This table gives the degree of spin polarisation near the Fermi level, net spin moment per atom and density of states near the Fermi level of 13 crystals of space group P4mm as calculated with PBE in FLEUR. Mean atomic masses were worked out from the formulas and do not depend on the method of calculation.

| crystal | degree of spin polarisation (%) | mean atomic mass (u) | net moment per atom (μB) | DOS within 0.2 eV of the Fermi level (states/eV per atom) |
|---|---|---|---|---|
| Fe2Co3Ni3 | 60.32 | 58.07 | 1.5 | 0.79 |
| Co2Cu2SbAs | 12.44 | 73.61 | 0.0 | 0.80 |
| AlCoRuSn | 11.13 | 76.42 | 0.1 | 0.34 |
| Li3Mn2Zn3 | 42.40 | 40.85 | 0.9 | 0.63 |
| Al2CoNi2Pt | 41.77 | 70.89 | 0.2 | 0.84 |
| FeCo3Ni3Pd | 71.05 | 64.39 | 1.3 | 1.16 |
| MnFeCo3Pd3 | 61.96 | 75.86 | 1.6 | 0.94 |
| MnFe3Pd2Pt2 | 48.99 | 103.18 | 1.8 | 0.68 |
| AlCoAgPt | 55.81 | 97.22 | 0.3 | 0.90 |
| Co2NiAg | 65.73 | 71.11 | 1.0 | 1.04 |
| Al3CoNiIr | 24.66 | 65.13 | 0.1 | 0.37 |
| ZnFeNiSn | 50.05 | 74.66 | 0.6 | 0.75 |
| MnAlInCu | 4.50 | 65.07 | 0.7 | 0.43 |

In the net spin moment per atom column, the top value is found for MnFe3Pd2Pt2 and the bottom value for Co2Cu2SbAs, 1.8 μB and 0.0 μB respectively. As a rule, where the net spin moment per atom is larger, the degree of spin polarisation near the Fermi level is higher too. The net spin moment per atom of MnFe3Pd2Pt2 is larger than that of Co2NiAg, 1.8 μB compared with 1.0 μB, and still its degree of spin polarisation near the Fermi level is lower: 48.99 % for MnFe3Pd2Pt2, 65.73 % for Co2NiAg. Splitting the table into the 3 crystals that contain palladium and the rest gives mean net spin moment per atom values of 1.6 μB and 0.5 μB.